## Calculated formation energy and maximum zone-centre phonon frequency without LO shift of crystals of three elements

Given below are formation energy and maximum zone-centre phonon frequency without LO shift of 7 crystals of three elements, as calculated with PBE using GPAW 26.7.0. The mean atomic mass is not a calculated result. It follows from the formula.

```
crystal	structure	formation energy (eV/atom)	mean atomic mass (u)	max. phonon at Γ, no LO shift (cm⁻¹)
BaAg2Se2	I4/mmm	-0.8595	102	153.96
Cd2AsCl	P3m1	-0.4086	84	195.34
TiFeSb	half-Heusler	-0.3723	75	247.95
LiMgCd	half-Heusler	0.0698	48	344.33
AlTlH4	P4/mmm	0.1296	39	1658.39
RuWGe2	Heusler	0.1978	108	200.51
WSiC2	R3m	0.2881	59	767.71
```

- A tendency is seen: as the formation energy rises, the maximum zone-centre phonon frequency without LO shift mostly rises with it.
- The trend is not followed by RuWGe2 and LiMgCd. The formation energy of RuWGe2 is higher (0.1978 eV/atom, against 0.0698 eV/atom for LiMgCd), while the maximum zone-centre phonon frequency without LO shift of RuWGe2, at 200.51 cm⁻¹, is lower than the 344.33 cm⁻¹ of LiMgCd.
- WSiC2 has the highest formation energy in the table, at 0.2881 eV/atom. BaAg2Se2 has the lowest, at −0.8595 eV/atom.